Listed here are 15 crystals of space group P4/mmm that contain rhodium together with their longitudinal speed of sound, mean nearest-neighbour distance and elastic constant C33, each obtained from a MACE-MPA-0 calculation in MACE 0.3.16.

| crystal | longitudinal speed of sound (km/s) | mean nearest-neighbour distance (Å) | C33 (GPa) |
|---|---|---|---|
| TaCo2Rh | 5.910 | 2.643 | 373.88 |
| Al2CuRh3 | 6.009 | 2.564 | 274.85 |
| Ti5Al6Rh | 7.135 | 2.777 | 168.41 |
| Al6Ni5Rh | 6.652 | 2.508 | 235.80 |
| GaRh5P | 5.658 | 2.484 | 322.10 |
| NbCo2Rh | 6.329 | 2.645 | 316.19 |
| Fe2PdRh | 5.090 | 2.650 | 208.34 |
| Al2RhMo | 5.866 | 2.631 | 184.22 |
| Al4CuRh | 6.306 | 2.532 | 240.98 |
| TaAl2Rh | 5.343 | 2.755 | 191.29 |
| CaRhSO2 | 5.449 | 2.244 | 69.31 |
| Al4CoRh | 6.857 | 2.467 | 307.82 |
| Al2RhRu | 6.953 | 2.588 | 372.53 |
| AgRh3 | 4.849 | 2.694 | 217.85 |
| Co2RhRu | 6.120 | 2.594 | 319.66 |

Across these crystals, knowing the mean nearest-neighbour distance says little about the elastic constant C33. The largest mean nearest-neighbour distance in the set belongs to Ti5Al6Rh (2.777 Å), and the smallest belongs to CaRhSO2 (2.244 Å).